## Calculated density, volume per atom and formation energy of crystals of space group P4/mmm

All density, volume per atom and formation energy values for the 10 crystals of space group P4/mmm below were calculated in MACE at the MACE-MPA-0 level.

| crystal | density (g/cm³) | volume per atom (Å³) | formation energy (eV/atom) |
|---|---|---|---|
| FePdPt2 | 15.392 | 14.899 | -0.182 |
| Ti4NiIr5 | 13.717 | 14.662 | -0.688 |
| Fe2Co2NiPt | 10.949 | 12.217 | -0.022 |
| NbCoRu2 | 10.495 | 14.001 | -0.106 |
| SnPbSe2 | 6.935 | 28.963 | -0.501 |
| NbV3C4 | 6.297 | 9.684 | -0.414 |
| La2CuSi | 6.149 | 24.943 | -0.340 |
| LiHf2AlO6 | 6.010 | 13.454 | -2.512 |
| Sr2ZrNbO6 | 5.327 | 14.193 | -3.114 |
| LiTiO2 | 3.999 | 9.012 | -2.714 |

The density is highest for FePdPt2, at 15.392 g/cm³, and lowest for LiTiO2, at 3.999 g/cm³. The density and the formation energy tend to rise together: where the density is higher, the formation energy is mostly higher too. The tendency does not hold for every pair. Ti4NiIr5 has the higher density (13.717 g/cm³ against 6.149 g/cm³ for La2CuSi), yet its formation energy of -0.688 eV/atom is lower than that of La2CuSi, at -0.340 eV/atom. Taken separately, the 3 crystals that contain oxygen average 5.112 g/cm³ in density, and the rest average 9.991 g/cm³.